# Calculated volume per atom, band gap and formation energy of crystals of space group P-4m2

Calculations with PBE in ABINIT 10.8.3 provided the volume per atom, band gap and formation energy of 13 crystals of space group P-4m2, which are listed in the table below. The column with the mean atomic mass is derived from the formula and not from any calculation.

| crystal | mean atomic mass (u) | volume per atom (Å³) | band gap (eV) | formation energy (eV/atom) |
|---|---|---|---|---|
| ZrHfO4 | 55.6 | 11.38 | 4.3 | -3.4041 |
| HfTiO4 | 48.4 | 10.72 | 2.5 | -3.1231 |
| HfSnO4 | 60.2 | 11.67 | 1.8 | -2.4216 |
| Zr3HfS8 | 59.1 | 20.79 | 0.9 | -1.3336 |
| ZnBeS2 | 34.6 | 17.18 | 3.2 | -0.9114 |
| Ti2PdPtSiGe | 83.0 | 17.40 | 0.8 | -0.7687 |
| MgZnTe2 | 86.2 | 32.01 | 1.5 | -0.6561 |
| ZnPbS2 | 84.2 | 27.23 | 0.8 | -0.4984 |
| HgZnTe2 | 130.3 | 33.09 | 0.0 | -0.2994 |
| InBN2 | 38.4 | 10.20 | 0.7 | 0.0733 |
| ScZnInC2 | 49.8 | 15.72 | 0.2 | 0.5011 |
| ScInCdC2 | 59.2 | 17.73 | 0.0 | 0.7639 |
| ScInHgC2 | 76.9 | 18.31 | 0.0 | 0.9051 |

In general, a larger volume per atom goes with a higher mean atomic mass, although the trend is not strict. The comparison of Zr3HfS8 with Ti2PdPtSiGe departs from the trend: the volume per atom is 20.79 Å³ for Zr3HfS8 and 17.40 Å³ for Ti2PdPtSiGe, but the mean atomic mass is 59.1 u and 83.0 u, so Zr3HfS8 has the lower value.